## Change in volume per atom and maximum gap near the Fermi level for a set of point defects in crystals that contain bismuth

The data cover 15 point defects in crystals that contain bismuth. For each one the table gives the change in volume per atom and maximum gap near the Fermi level. We calculated them with r2SCAN, using VASP.

| crystal | crystal structure | defect | change in volume (%) | max. gap near the Fermi level (eV) |
|---|---|---|---|---|
| AlBiO3 | R3c | Pb-doped, cell of 40 atoms | 6.69 | 1.41 |
| Si3Bi2O9 | P6_3/m | S-doped, cell of 28 atoms | 5.86 | 3.87 |
| Al4Bi2O9 | Pbam | Se-doped, cell of 30 atoms | 5.58 | 2.34 |
| ScBiO3 | R3c | Pb-doped, cell of 30 atoms | 3.33 | 1.64 |
| BiVO4 | I4_1/amd | W-doped, cell of 36 atoms | 2.24 | 2.71 |
| ScBiSO2 | P-6m2 | N-doped, cell of 30 atoms | 0.70 | 1.07 |
| Li2NbBiO6 | R3 | Hf-doped, cell of 40 atoms | 0.29 | 1.90 |
| BaMg2Bi2 | P-3m1 | 8.33% Sn | -0.24 | 0.95 |
| LiBiO3 | R3c | Hf-doped, cell of 40 atoms | -0.32 | 1.19 |
| BiSeI | Pnma | Te-doped, cell of 24 atoms | -0.47 | 0.91 |
| Al3GaBiAs3 | R3m | Zn-doped, cell of 32 atoms | -0.56 | 0.36 |
| Cs2AgBiBr6 | Fm-3m | Sb-doped, cell of 40 atoms | -0.67 | 1.33 |
| Bi2SeO2 | I4/mmm | Al-doped, cell of 25 atoms | -0.75 | 1.11 |
| CuBiSeO | P4/nmm | S-doped, cell of 32 atoms | -0.86 | 0.59 |
| BiFeO3 | R3c | Ni-doped, cell of 30 atoms | -1.09 | 1.32 |

The largest change in volume per atom belongs to Pb-doped AlBiO3 (6.69 %). The smallest change in volume per atom belongs to Ni-doped BiFeO3 (-1.09 %). Crystals with a larger maximum gap near the Fermi level mostly have a larger change in volume per atom as well. There are exceptions. Ni-doped BiFeO3 is an exception. Its maximum gap near the Fermi level is larger than that of Te-doped BiSeI (1.32 eV against 0.91 eV). Yet its change in volume per atom is smaller: -1.09 % against -0.47 %. 3 crystals in the table contain aluminium. Their mean change in volume per atom is 3.90 %, against 0.67 % for the rest.